The table lists the maximum atomic spin moment and band gap of 6 crystals that contain hydrogen, calculated with LDA in CP2K. A prior relaxation with PBE provided the crystal structures for these calculations. Mean atomic masses are taken from the formulas, while all other values are calculated. Measured band gaps are usually larger than those obtained with LDA.

```
crystal  structure  max. spin moment of an atom (μB)  band gap (eV)  mean atomic mass (u)
Ni2H          R-3m                               0.2          0.000                  39.5
ZrCoH3        Cmcm                               0.4          0.000                  30.6
CrH2      fluorite                               1.0          0.000                  18.0
NiH2SO5       C2/c                               1.6          0.829                  19.2
FeHO2         Pnma                               3.8          0.498                  22.2
FeHO2         C2/c                               3.9          0.455                  22.2
```

Of all entries, FeHO2 (C2/c) has the largest maximum atomic spin moment, 3.9 μB, and Ni2H the smallest, 0.2 μB. Crystals with a larger maximum atomic spin moment mostly have a larger band gap as well, though not without exception. Compare FeHO2 (C2/c) and NiH2SO5: the maximum atomic spin moment is 3.9 μB for FeHO2 (C2/c) and 1.6 μB for NiH2SO5, yet the band gap of FeHO2 (C2/c), 0.455 eV, is smaller than that of NiH2SO5, 0.829 eV.